This table covers 9 crystals of space group I4/mmm. For each, the formation energy and linear thermal expansion coefficient at 300 K were computed with PET-OMAD-S. UPET was used.

```
crystal  formation energy (eV/atom)  linear thermal expansion at 300 K (×10⁻⁶/K)
LaC2                          0.052                                         16.8
AuPdSn                       -0.320                                         16.5
LaRu2P2                      -1.082                                         13.1
ScAu2                        -0.851                                         12.5
BePd2                        -0.525                                         11.8
V2In                          0.046                                          8.8
Al3W2                         0.092                                          7.7
HfTa2C3                      -0.825                                          5.7
ZrTa2C3                      -0.801                                          5.7
```

The formation energy ranges from -1.082 eV/atom for LaRu2P2 to 0.092 eV/atom for Al3W2. No clear tendency links the formation energy to the linear thermal expansion coefficient at 300 K in these data.